Calculated volume per atom and density for crystals that contain iron

The rows hold 12 crystals that contain iron. Their volume per atom and density are calculated values, obtained with PBE in VASP. Mean atomic mass comes from the formula alone, not from the calculations.

| crystal | structure | mean atomic mass (u) | volume per atom (Å³) | density (g/cm³) |
|---|---|---|---|---|
| Sr2FeOsO6 | P4/mmm | 51.7 | 12.422 | 6.9 |
| Fe2CoNi | Pmm2 | 57.3 | 11.356 | 8.4 |
| Nb6Fe7 | R-3m | 73.0 | 14.008 | 8.6 |
| Ta2GaFe3 | P6_3/mmc | 99.9 | 13.616 | 12.2 |
| AlFeCo2 | Heusler | 50.2 | 11.554 | 7.2 |
| Be5Al4Fe2 | C2/m | 24.1 | 11.321 | 3.5 |
| MnFe4Ni3Pd2 | P4mm | 66.7 | 12.566 | 8.8 |
| FeCo2Te4 | C2/m | 97.7 | 19.836 | 8.2 |
| ScMn3Fe3Sn6 | P6mm | 83.8 | 17.374 | 8.0 |
| Li3FeNi3O8 | R-3m | 25.4 | 9.139 | 4.6 |
| FeAg3 | Cu3Au type | 94.9 | 16.788 | 9.4 |
| MnFeNi2 | I-4m2 | 57.0 | 11.807 | 8.0 |

Crystals with a larger volume per atom tend to have a higher mean atomic mass. One exception is ScMn3Fe3Sn6. Its volume per atom is larger than that of Ta2GaFe3, 17.374 Å³ against 13.616 Å³. Yet its mean atomic mass is lower, 83.8 u against 99.9 u.

Of the crystals, 4 contain nickel. Their mean volume per atom is 11.217 Å³, against 14.615 Å³ for the others. Fe2CoNi and Be5Al4Fe2 match in volume per atom (11.356 Å³, 11.321 Å³) but not in mean atomic mass (57.3 u, 24.1 u). At the top for volume per atom stands FeCo2Te4, with 19.836 Å³. At the bottom stands Li3FeNi3O8, with 9.139 Å³.

Not every crystal here is known to be makeable. Calculations of this kind cannot tell, and some exist only on paper.